### Formation energy and Poisson's ratio of crystals that contain aluminium

Here we compare formation energy and Poisson's ratio for 12 crystals that contain aluminium. The values come from calculations with LDA, run in the unnamed plane-wave code.

| crystal | structure | formation energy (eV/atom) | Poisson's ratio |
|---|---|---|---|
| ScAlO3 | R-3 | −3.613 | 0.30 |
| Al2CoCu | Cmmm | −0.308 | 0.27 |
| Ti2AlMo | Heusler | −0.329 | 0.38 |
| AlInO3 | cubic perovskite | −2.176 | 0.30 |
| Al2AsP | R3m | −0.533 | 0.27 |
| ScAlGaInO6 | R3 | −2.804 | 0.31 |
| Sc2AlInN4 | Pmmm | −1.419 | 0.22 |
| AlAs | wurtzite | −0.468 | 0.28 |
| TiTaAl2 | C2/m | −0.336 | 0.29 |
| Al3Fe5 | Cmmm | −0.341 | 0.26 |
| ScAl2InN4 | Pmmm | −1.126 | 0.23 |
| NbAlSiGeO8 | I-4m2 | −2.719 | 0.36 |

Of all the crystals here, Al2CoCu has the highest formation energy. Its value is −0.308 eV/atom. The lowest formation energy is that of ScAlO3, −3.613 eV/atom. Compare formation energy with Poisson's ratio. No clear pattern emerges in this table. The 4 crystals that contain oxygen have a mean formation energy of −2.828 eV/atom. The others average −0.608 eV/atom.

A caution: some of these crystals exist only on paper. Calculations of this kind do not show which ones can be made.